Using VASP with TPSS, we calculated the band gaps of 11 crystals that contain fluorine, and the results are collected in the table. Relaxation of the structures had been done with PBE ahead of these runs. Mean atomic mass is not a calculated result but follows from the chemical formula.

| crystal | structure | mean atomic mass (u) | band gap (eV) |
|---|---|---|---|
| CsP4F13 | I-4 | 27.99 | 4.930 |
| Cs2AuPtF6 | Fm-3m | 77.19 | 0.000 |
| NiSnPF | P4/mmm | 56.84 | 0.000 |
| Cs2AgPdF6 | Fm-3m | 59.41 | 0.000 |
| CsPbIF2 | Pmmm | 101.00 | 3.168 |
| KF | rock salt | 29.05 | 6.516 |
| VNiF | R3m | 42.88 | 0.000 |
| Cs2AuPdF6 | Fm-3m | 68.32 | 0.000 |
| InTlBi2F8 | Cm | 74.10 | 3.498 |
| Na2LiAg2F5 | Imm2 | 36.37 | 0.910 |
| CsCdIF2 | Pmmm | 82.04 | 2.446 |

Comparing band gap with mean atomic mass across the entries reveals no clear pattern.